For 8 crystals that contain arsenic, the minimum direct gaps were calculated with HSE06@PBE, using GPAW 26.7.0, and are collected in the table below. All crystal structures had first been relaxed with PBE, and the calculations start from these. Unlike the other columns, the mean atomic mass comes from the formula alone and was not calculated.

\begin{tabular}{lrrr}
\hline
crystal & structure & minimum direct gap (eV) & mean atomic mass (u) \\
\hline
NaAsF6 & R-3 & 7.546 & 26 \\
Al3InAs2P2 & Fmm2 & 2.134 & 51 \\
Al6SbAs4P & Cm & 2.141 & 51 \\
NaAsSeS & R3m & 2.191 & 52 \\
Al2Ga2InAs2P3 & Cm & 1.835 & 55 \\
K2GeAs2 & Ibam & 1.579 & 60 \\
Mg2AsI & R3m & 1.449 & 63 \\
CaMgAsI & Pmm2 & 2.042 & 67 \\
\hline
\end{tabular}

As a tendency, a larger minimum direct gap goes with a lower mean atomic mass. A few crystals may depart from it. Not every pair follows the tendency. CaMgAsI has the larger minimum direct gap (2.042 eV, compared with 1.579 eV for K2GeAs2), yet its mean atomic mass is higher (67 u, compared with 60 u). With 7.546 eV, the minimum direct gap of NaAsF6 is the largest in the table. The minimum direct gap of Mg2AsI, 1.449 eV, is the smallest.